# Calculated values: minimum optical phonon frequency and lattice thermal conductivity at 300 K of crystals of space group Immm

In the following table, 9 crystals of space group Immm are compared by their minimum optical phonon frequency and lattice thermal conductivity at 300 K, as calculated with PBEsol in VASP 6.6.1.

| crystal | min. optical phonon at Γ (cm⁻¹) | lattice thermal conductivity at 300 K (W/(m K)) |
|---|---|---|
| ScAl2N3 | 237 | 16.61 |
| Al2GaN3 | 192 | 24.76 |
| Sc2InN3 | 135 | 13.68 |
| ScIn2N3 | 131 | 11.01 |
| Mg3Zn2O5 | 127 | 11.96 |
| K2PtS2 | 88 | 3.47 |
| Rb2PtS2 | 60 | 3.24 |
| Rb2PtSe2 | 54 | 2.13 |
| Rb2PtTe2 | 42 | 1.45 |

Across the table, the lattice thermal conductivity at 300 K is usually higher where the minimum optical phonon frequency is higher. The tendency does not hold for ScAl2N3 and Al2GaN3: ScAl2N3 has the higher minimum optical phonon frequency of the two, 237 cm⁻¹ against 192 cm⁻¹, but its lattice thermal conductivity at 300 K, 16.61 W/(m K), is lower than that of Al2GaN3, 24.76 W/(m K).

The highest minimum optical phonon frequency belongs to ScAl2N3 (237 cm⁻¹), the lowest to Rb2PtTe2 (42 cm⁻¹). For the series Rb2PtS2 60 cm⁻¹, Rb2PtSe2 54 cm⁻¹, Rb2PtTe2 42 cm⁻¹, whose members differ only in one element taken from successive periods of the same group, the minimum optical phonon frequency decreases at every step. Separating the 4 crystals that contain platinum from the rest gives mean minimum optical phonon frequency values of 61 cm⁻¹ and 164 cm⁻¹ respectively.